Elastic constant C33 and net spin moment per atom for a set of crystals that contain iron

This table gives the elastic constant C33 and net spin moment per atom of 19 crystals that contain iron. The figures were calculated, using PBEsol within VASP.

```json
[
  {"crystal": "FeB2", "structure": "P6/mmm", "C33 (GPa)": 340.96, "net moment per atom (μB)": 0.21},
  {"crystal": "AlFeBi2O6", "structure": "R3", "C33 (GPa)": 173.75, "net moment per atom (μB)": 0.50},
  {"crystal": "Fe2SbTe", "structure": "P-6m2", "C33 (GPa)": 250.67, "net moment per atom (μB)": 0.57},
  {"crystal": "NaFe2Sb2", "structure": "I4/mmm", "C33 (GPa)": 66.70, "net moment per atom (μB)": 0.82},
  {"crystal": "LiFePt2", "structure": "P4/mmm", "C33 (GPa)": 185.13, "net moment per atom (μB)": 0.95},
  {"crystal": "FeAuPt2", "structure": "P4/mmm", "C33 (GPa)": 304.76, "net moment per atom (μB)": 0.99},
  {"crystal": "FePdPt2", "structure": "P4/mmm", "C33 (GPa)": 307.72, "net moment per atom (μB)": 1.08},
  {"crystal": "FeNiPt2", "structure": "P4/mmm", "C33 (GPa)": 321.85, "net moment per atom (μB)": 1.17},
  {"crystal": "MnFeTe2", "structure": "P-3m1", "C33 (GPa)": 124.80, "net moment per atom (μB)": 1.19},
  {"crystal": "Fe2Ni3Pt", "structure": "P4/mmm", "C33 (GPa)": 294.24, "net moment per atom (μB)": 1.23},
  {"crystal": "FeNiPt", "structure": "P3m1", "C33 (GPa)": 395.34, "net moment per atom (μB)": 1.24},
  {"crystal": "FeCo2Pt3", "structure": "P4/mmm", "C33 (GPa)": 344.05, "net moment per atom (μB)": 1.26},
  {"crystal": "AlFe2Co", "structure": "P4/mmm", "C33 (GPa)": 191.29, "net moment per atom (μB)": 1.36},
  {"crystal": "FePd", "structure": "WC type", "C33 (GPa)": 344.31, "net moment per atom (μB)": 1.56},
  {"crystal": "FeCo2Ni", "structure": "P4/mmm", "C33 (GPa)": 297.85, "net moment per atom (μB)": 1.58},
  {"crystal": "FePd", "structure": "NiAs type", "C33 (GPa)": 347.92, "net moment per atom (μB)": 1.59},
  {"crystal": "AlFe3Co2", "structure": "P4/mmm", "C33 (GPa)": 212.66, "net moment per atom (μB)": 1.64},
  {"crystal": "MnFeNiPd", "structure": "P4mm", "C33 (GPa)": 254.15, "net moment per atom (μB)": 1.85},
  {"crystal": "MnFeCo", "structure": "I4mm", "C33 (GPa)": 217.55, "net moment per atom (μB)": 1.97}
]
```

The elastic constant C33 and the net spin moment per atom show no obvious connection across these crystals. Of the crystals in the table, 3 contain aluminium. Their elastic constant C33 averages 192.57 GPa, against 274.88 GPa for the others.